Crystals of space group I4/mmm that contain aluminium: density of states near the Fermi level, volume per atom and density

Each of the 8 crystals of space group I4/mmm that contain aluminium below appears with its density of states near the Fermi level, volume per atom and density, computed with PBE in CP2K 2026.2.

```
crystal  DOS within 0.2 eV of the Fermi level (states/eV per atom)  volume per atom (Å³)  density (g/cm³)
Al2Co                                                        0.497                 12.78            4.890
VAl2                                                         0.880                 14.83            3.916
TaAl2Ni                                                      0.876                 14.83            8.216
Al3Mo2                                                       0.525                 15.59            5.813
TiAl3                                                        0.442                 15.92            3.358
NbAl2                                                        0.712                 16.48            4.934
HfAl3                                                        0.315                 17.32            6.220
SrAl4                                                        0.249                 22.50            2.886
```

In general, a larger volume per atom goes with a lower density of states near the Fermi level in this table, though not in every case. For NbAl2 and Al2Co, the tendency is reversed. Although NbAl2 has the larger volume per atom (16.48 Å³ against 12.78 Å³), its density of states near the Fermi level of 0.712 states/eV per atom is higher than that of Al2Co, 0.497 states/eV per atom. The density of states near the Fermi level ranges from 0.249 states/eV per atom for SrAl4 to 0.880 states/eV per atom for VAl2.